### Results for crystals that contain iodine: effective electron mass, effective hole mass and band gap

Runs with WC in FLEUR give the effective electron mass, effective hole mass and band gap of 8 crystals that contain iodine shown below. These calculations use structures relaxed earlier with PBEsol. The formula alone fixes the mean atomic mass, so no calculation enters that column. WC usually underestimates band gaps compared with measurement.

```
crystal	electron mass (mₑ)	mean atomic mass (u)	hole mass (mₑ)	band gap (eV)
Li3ICl2 (I4/mmm)	0.43	36.4	0.618	4.43
K4IBr2Cl (I4/mmm)	0.33	59.8	0.827	3.85
K4I2BrCl (I4/mmm)	0.32	65.7	0.685	3.59
Rb4IF3 (Pm-3m)	0.47	65.7	1.079	4.44
K4I3Cl (Im-3m)	0.31	71.6	0.743	3.54
NaI (rock salt)	0.26	74.9	0.739	3.62
Ca3AsI3 (Pm-3m)	0.33	82.3	0.314	1.19
Cs2RbI3 (I4/mmm)	0.34	122.0	1.188	3.91
```

Of all entries, NaI shows the smallest effective electron mass, 0.26 mₑ, and Rb4IF3 the largest effective electron mass, 0.47 mₑ. A larger effective electron mass mostly goes with a larger band gap. Compare Ca3AsI3 with NaI: the effective electron mass of Ca3AsI3 is larger at 0.33 mₑ (against 0.26 mₑ), but its band gap of 1.19 eV is smaller than the 3.62 eV of NaI.